### Table of surface energy, density of states near the Fermi level and work function for films that contain yttrium

For 11 films that contain yttrium, the surface energy, density of states near the Fermi level and work function were calculated with PBE. The program used was GPAW 26.7.0. The table below shows the results.

| crystal | crystal structure | film | surface energy (J/m²) | DOS within 0.2 eV of the Fermi level (states/eV per atom) | work function (eV) |
|---|---|---|---|---|---|
| YB6(111) | Pm-3m | 9.5 Å | 1.32 | 0.079 | 4.344 |
| YAs(001) | rock salt | 14.6 Å | 0.65 | 0.096 | 4.019 |
| YIrC2(010) | Amm2 | 11.6 Å | 1.97 | 0.182 | 4.161 |
| Y2AlGe2Sn(100) | C2/m | 5.2 Å | 1.01 | 0.387 | 3.131 |
| YGa2Pt2(100) | I4/mmm | 8.3 Å | 1.26 | 0.540 | 4.148 |
| YPt2Si2(100) | P4/nmm | 6.3 Å | 1.35 | 0.707 | 4.369 |
| YGa2(11-20) | P6/mmm | 10.6 Å | 1.18 | 0.709 | 4.282 |
| NaYBi(100) | I4/mmm | 6.7 Å | 0.74 | 0.773 | 3.247 |
| Y3Ag2(100) | P4/mbm | 12.5 Å | 0.96 | 1.162 | 3.432 |
| YMg(110) | CsCl type | 16.1 Å | 0.97 | 1.342 | 3.569 |
| YScPb(100) | I4/mmm | 6.7 Å | 1.16 | 1.543 | 3.493 |

The work function and the surface energy tend to rise together: a larger work function usually goes with a higher surface energy. YAs(001) and Y2AlGe2Sn(100) do not follow this tendency. YAs(001) has the larger work function (4.019 eV against 3.131 eV), but its surface energy is lower (0.65 J/m² against 1.01 J/m²).

The tendency also fails for YB6(111) and YIrC2(010). YB6(111) has the larger work function of the two (4.344 eV and 4.161 eV), yet the surface energy of YB6(111), 1.32 J/m², is lower than the 1.97 J/m² of YIrC2(010). The surface energy is highest for YIrC2(010), at 1.97 J/m², and lowest for YAs(001), at 0.65 J/m². The work function of YIrC2(010) is 4.161 eV and that of YGa2Pt2(100) is 4.148 eV, almost the same. Their surface energies, 1.97 J/m² and 1.26 J/m², differ clearly.